### Crystals of two elements and their computed density and volume per atom

I calculated the density and volume per atom of 8 crystals of two elements with PBEsol, using GPAW, and put the results in the table below. The average atomic mass is fixed by the formula, so it doesn't depend on the calculations.

| crystal | density (g/cm³) | mean atomic mass (u) | volume per atom (Å³) |
|---|---|---|---|
| AgSn4 (P-6m2) | 7.99 | 116.54 | 24.2 |
| AgRu (Cmmm) | 11.47 | 104.47 | 15.1 |
| ZnSe (P6_3/mmc) | 5.42 | 72.18 | 22.1 |
| Nb5P6 (P6_3/mcm) | 5.99 | 59.12 | 16.4 |
| V13Cu3 (P4/mmm) | 6.93 | 53.31 | 12.8 |
| Al2S3 (R3) | 2.38 | 30.03 | 21.0 |
| Si3C (C2/m) | 2.69 | 24.07 | 14.9 |
| Li2O (antifluorite) | 1.98 | 9.96 | 8.4 |

The volume per atom and the mean atomic mass follow each other fairly well: a larger volume per atom mostly means a higher mean atomic mass, with some exceptions. I'd point to Al2S3 and AgRu as one exception. The volume per atom is 21.0 Å³ for Al2S3 and 15.1 Å³ for AgRu, while the mean atomic mass is 30.03 u for Al2S3 and 104.47 u for AgRu, so the mean atomic mass of Al2S3 is lower despite its larger volume per atom.

The volume per atom of AgRu (15.1 Å³) is very close to that of Si3C (14.9 Å³). Their mean atomic mass is not: I get 104.47 u and 24.07 u. I get the largest volume per atom for AgSn4, 24.2 Å³, and the smallest volume per atom for Li2O, 8.4 Å³.